**Computed change in volume per atom and distance to the site's neighbours across fluorine-doped crystals that contain oxygen**

In this experiment the change in volume per atom and distance to the site's neighbours of 10 fluorine-doped crystals that contain oxygen were computed with PBE, and the unnamed code was used for all runs. The table collects the results.

```
crystal    crystal structure                                                              defect  change in volume (%)  mean distance to neighbours (Å)
MnO                     R-3m                                           F-doped, cell of 28 atoms                  0.90                             2.38
TiIr2RuO8               Pmmm                                           F-doped, cell of 24 atoms                  1.70                             2.11
LaYGeO5                   Pc                                           F-doped, cell of 32 atoms                  2.15                             2.23
Zn3CdO4                 P3m1                                           F-doped, cell of 48 atoms                  1.20                             2.25
MgZn5O6                 P3m1                                           F-doped, cell of 36 atoms                  1.81                             2.22
ZnCr2O4             I4_1/amd                                           F-doped, cell of 28 atoms                  1.73                             2.17
TaWO4                P-42_1m                                           F-doped, cell of 24 atoms                  1.12                             2.25
Li2PdO2                 Immm                                           F-doped, cell of 45 atoms                  1.02                             2.10
TiO2                    Pnnm  F-doped, −1.5% biaxial strain in the (100) plane, cell of 48 atoms                  0.44                             2.14
Ag2O                   Pn-3m                                           F-doped, cell of 24 atoms                  3.32                             2.26
```

In the distance to the site's neighbours column, the top value is found for F-doped MnO and the bottom value for F-doped Li2PdO2, 2.38 Å and 2.10 Å respectively. Sorting by change in volume per atom does not put the distance to the site's neighbours values into any recognisable order.